**Point defects in crystals that contain nickel: density of states near the Fermi level and substitution energy**

The density of states near the Fermi level and substitution energy below are computed values. We got them with PBEsol in VASP 6.6.1, for 8 point defects in crystals that contain nickel.

\begin{tabular}{lrrrr}
\hline
crystal & crystal structure & defect & DOS within 0.4 eV of the Fermi level (states/eV per atom) & substitution energy (eV) \\
\hline
CoNi3Si8 & Cmmm & Au-doped, cell of 24 atoms & 0.26 & 2.569 \\
LaAlNi4 & P-6m2 & In-doped, cell of 36 atoms & 0.67 & 1.051 \\
CaNiH3 & cubic perovskite & Cd-doped, cell of 35 atoms & 0.16 & 2.878 \\
Al2CoNi & P4/mmm & Zn-doped, cell of 32 atoms & 0.49 & 1.449 \\
NiPtAs4 & P2\_1/c & Sn-doped, cell of 24 atoms & 0.27 & 0.495 \\
Co2NiSi6 & P-3m1 & In-doped, cell of 36 atoms & 0.25 & 1.606 \\
Fe8Co3Ni & Pm-3m & In-doped, cell of 24 atoms & 0.88 & -0.415 \\
Co2NiS4 & spinel & Fe-doped, cell of 28 atoms & 0.56 & 0.329 \\
\hline
\end{tabular}

Now compare the density of states near the Fermi level with the substitution energy. A higher density of states near the Fermi level mostly comes with a lower substitution energy. The trend isn't perfect. Compare Au-doped CoNi3Si8 with In-doped Co2NiSi6. Density of states near the Fermi level: 0.26 states/eV per atom and 0.25 states/eV per atom. Substitution energy: 2.569 eV and 1.606 eV. So Au-doped CoNi3Si8 has the higher density of states near the Fermi level, but its substitution energy is higher. For the density of states near the Fermi level, the two ends are In-doped Fe8Co3Ni at 0.88 states/eV per atom and Cd-doped CaNiH3 at 0.16 states/eV per atom. A note on the defects. They are neutral. The energies refer to exchange of atoms with the pure elements.